Calculated Young's modulus and mean nearest-neighbour distance of crystals with the antifluorite structure

We calculated the Young's modulus and mean nearest-neighbour distance of 11 crystals with the antifluorite structure with LDA. The runs were done in CP2K. The table shows the results.

| crystal | Young's modulus (GPa) | mean nearest-neighbour distance (Å) |
|---|---|---|
| Al2Co | 144.6 | 2.400 |
| Al2Ni | 150.8 | 2.406 |
| Zn2Ge | 37.6 | 2.542 |
| Cd2Ge | 31.9 | 2.782 |
| Ca2Si | 65.2 | 3.054 |
| Ca2Ge | 63.6 | 3.065 |
| Na2Te | 30.8 | 3.095 |
| Ca2Sn | 55.8 | 3.205 |
| K2Te | 18.9 | 3.447 |
| Rb2Te | 15.2 | 3.598 |
| Cs2Te | 9.8 | 3.760 |

The mean nearest-neighbour distance is largest for Cs2Te (3.760 Å) and smallest for Al2Co (2.400 Å). Crystals with a larger mean nearest-neighbour distance mostly have a lower Young's modulus. The tendency does not hold for Ca2Si and Zn2Ge. The mean nearest-neighbour distance of Ca2Si is larger (3.054 Å, against 2.542 Å for Zn2Ge). Its Young's modulus is higher (65.2 GPa, against 37.6 GPa). Compare also Ca2Ge with Cd2Ge. Ca2Ge has the larger mean nearest-neighbour distance of the two (3.065 Å and 2.782 Å). Even so, the Young's modulus of Ca2Ge is higher: 63.6 GPa, against 31.9 GPa for Cd2Ge. Consider Ca2Si 3.054 Å, Ca2Ge 3.065 Å, Ca2Sn 3.205 Å. One element goes down a group from each crystal to the next. The mean nearest-neighbour distance rises every time.